# Computed bulk modulus, volume per atom, longitudinal speed of sound and shear modulus for crystals of four elements

For 8 crystals of four elements, the bulk modulus, volume per atom, longitudinal speed of sound and shear modulus were calculated with MACE-MPA-0 using MACE and are given below.

```
crystal      structure  bulk modulus (GPa)  volume per atom (Å³)  longitudinal speed of sound (km/s)  shear modulus (GPa)
Mg2Cd6Se5S3         Cm                  43                  28.0                                 3.7                 14.5
KLiTa2S6          Cmmm                  65                  21.8                                 5.0                 36.3
SiGe3Sn4N8          P1                  38                  16.5                                 3.6                 20.9
Pt3RuSi3Ge          R3                 170                  14.4                                 4.1                 24.1
HfNbPb2O6        Fm-3m                 163                  14.1                                 5.0                 53.6
La2TaNbO8           P2                 131                  14.1                                 5.5                 54.7
Lu2TaNbO8         Immm                 178                  13.0                                 6.0                 81.9
TiNbIr2O8         Cmmm                 222                  11.4                                 6.4                 73.3
```

A higher bulk modulus mostly goes with a smaller volume per atom. Compared with La2TaNbO8, Pt3RuSi3Ge has a higher bulk modulus, 170 GPa against 131 GPa, and nevertheless a larger volume per atom, 14.4 Å³ against 14.1 Å³.